# Calculated band gap and mean nearest-neighbour distance of crystals that contain sulfur

Below are the band gap and mean nearest-neighbour distance of 9 crystals that contain sulfur. All values come from calculations with PBE in VASP.

\begin{tabular}{lrr}
\hline
crystal & band gap (eV) & mean nearest-neighbour distance (Å) \\
\hline
SnPb3Te2S2 (P4/mmm) & 0.0 & 3.12 \\
Pb2TeS (Pm) & 0.5 & 2.91 \\
Hg2SeS (R3m) & 0.0 & 2.63 \\
Zn5Se4S (R3m) & 1.2 & 2.44 \\
HfMoS5 (Pm) & 0.0 & 2.37 \\
BeIn2P2S (P-6m2) & 0.3 & 2.36 \\
IrS2 (rutile) & 0.0 & 2.34 \\
TaNbS5 (I4mm) & 0.0 & 2.33 \\
GaCu2BS4 (I-4) & 1.6 & 2.09 \\
\hline
\end{tabular}

In this table, the band gap and the mean nearest-neighbour distance show no clear relation to each other. Not all of these crystals are known to exist outside of calculations, and results of this kind do not decide whether they can be made.